## Mean nearest-neighbour distance and formation energy for a set of crystals of space group Amm2

This table collects calculated mean nearest-neighbour distance and formation energy for 12 crystals of space group Amm2. The calculations were carried out in VASP with PBEsol. It should be said that the mean atomic mass is taken from the formula and is not an output of the calculations.

```
crystal         mean atomic mass (u)  mean nearest-neighbour distance (Å)  formation energy (eV/atom)
CdSn2Pb3Te3Se3                 132.6                               2.9592                     -0.3771
InAuSn                         143.5                               2.8362                     -0.2130
Y2Mg3Cd5                        81.3                               2.8228                     -0.0964
Zr3Cu2Au2Pb2                   134.3                               2.6360                     -0.2188
AlIn3BiAs3                     100.6                               2.6215                     -0.1058
AlIn2BSb2As2                    82.6                               2.4161                      0.1109
Si22SnC                         31.2                               2.2563                      0.0735
ZrHf4NbC2N4                     81.5                               2.2411                     -1.5795
NbInPb2O6                       71.8                               2.0330                     -1.8692
Ga4PN3                          44.0                               2.0104                     -0.3430
ScNbF8                          29.0                               1.9478                     -3.3720
PtPN3                           53.6                               1.7098                      0.2829
```

PtPN3 comes out with the highest formation energy in the table, 0.2829 eV/atom, whilst ScNbF8 has the lowest formation energy, -3.3720 eV/atom. Knowing the formation energy of a crystal in this table does not say much about its mean nearest-neighbour distance. The 3 crystals that contain niobium have a mean formation energy of -2.2736 eV/atom, whereas the others have a mean of -0.0985 eV/atom.